Below are minimum direct gap, volume per atom and formation energy of 15 crystals that contain germanium. All values were calculated with PBEsol in GPAW.

```
crystal                 minimum direct gap (eV)  volume per atom (Å³)  formation energy (eV/atom)
Zr2HfGeO8 (C222)                          3.709                13.173                       −3.01
ZrTiGe2O6 (I4mm)                          2.539                13.098                       −2.27
Ge3Sn3N8 (R3)                             0.720                13.028                        0.11
Ag2GePbSe4 (I-4)                          0.961                27.909                       −0.17
Si10Ge5Sn (P1)                            0.423                21.703                        0.04
HfTi2GeO8 (P2)                            2.825                11.874                       −2.83
Cd2SiGeO6 (R3)                            2.119                10.876                       −1.79
ZnGe2O3 (C2/m)                            2.095                13.603                       −1.20
MgAg2GeTe4 (I-4)                          0.220                30.900                       −0.22
KLiGe2 (Imm2)                             0.871                35.145                        0.16
Cs2GeSnBr2Cl4 (I4/mmm)                    0.249                32.225                       −1.41
SiGeP2O (Cc)                              1.198                18.645                       −0.59
Si2Ge3SnN8 (Imm2)                         2.220                 9.952                       −0.39
Ge3SnS4 (Cm)                              0.805                20.260                       −0.34
Y4HfGe3O14 (R-3m)                         3.649                11.503                       −2.95
```

Minimum direct gap spans from 0.220 eV for MgAg2GeTe4 to 3.709 eV for Zr2HfGeO8. Formation energy tends to be lower where minimum direct gap is larger. One exception: the minimum direct gap of Ag2GePbSe4 is larger than that of Cs2GeSnBr2Cl4, 0.961 eV against 0.249 eV, yet its formation energy, −0.17 eV/atom, is higher than −1.41 eV/atom. The 3 crystals that contain hafnium have a mean minimum direct gap of 3.394 eV, the rest 1.202 eV.